This exercise uses calculated data for 11 sodium-doped crystals. The table gives change in volume per atom, density of states near the Fermi level and distance to the site's neighbours, obtained with PBE in the unnamed code.

\begin{tabular}{lrrrrr}
\hline
crystal & crystal structure & defect & change in volume (\%) & DOS within 0.4 eV of the Fermi level (states/eV per atom) & mean distance to neighbours (Å) \\
\hline
BaSr & CsCl type & Na-doped, cell of 32 atoms & -1.086 & 1.48 & 4.12 \\
ZrHf & WC type & Na-doped, cell of 36 atoms & -0.007 & 1.00 & 3.21 \\
TiAl3 & I4/mmm & Na-doped, cell of 32 atoms & 1.811 & 0.36 & 2.89 \\
Zr2HfTiSi4 & Pm & Na-doped, cell of 32 atoms & 0.541 & 0.40 & 2.76 \\
SrGe2PbO6 & P4/mmm & Na-doped, cell of 40 atoms & -0.863 & 0.13 & 2.74 \\
ZrTi3Si4 & Pm & Na-doped, −2.4\% biaxial strain in the (100) plane, cell of 32 atoms & 0.345 & 0.44 & 2.70 \\
ZrHf3C4 & Pmmm & Na-doped, cell of 32 atoms & 0.518 & 0.26 & 2.44 \\
HfMoC2 & P-3m1 & Na-doped, cell of 36 atoms & -0.414 & 0.39 & 2.44 \\
ZrHfCN & R3m & Na-doped, cell of 28 atoms & 0.557 & 0.19 & 2.42 \\
Zr3Ta2C5 & R-3m & Na-doped, cell of 30 atoms & 0.194 & 0.21 & 2.42 \\
HfTiCN & R3m & Na-doped, cell of 28 atoms & -0.052 & 0.23 & 2.35 \\
\hline
\end{tabular}

Look at the column for the distance to the site's neighbours. Its largest entry, 4.12 Å, is that of Na-doped BaSr. Its smallest entry, 2.35 Å, is that of Na-doped HfTiCN. Next we compare the density of states near the Fermi level with the distance to the site's neighbours. Crystals with a higher density of states near the Fermi level mostly have a larger distance to the site's neighbours as well. Na-doped ZrTi3Si4 and Na-doped TiAl3 run against this tendency. Although Na-doped ZrTi3Si4 has the higher density of states near the Fermi level (0.44 states/eV per atom, compared with 0.36 states/eV per atom for Na-doped TiAl3), its distance to the site's neighbours of 2.70 Å is smaller than the 2.89 Å of Na-doped TiAl3.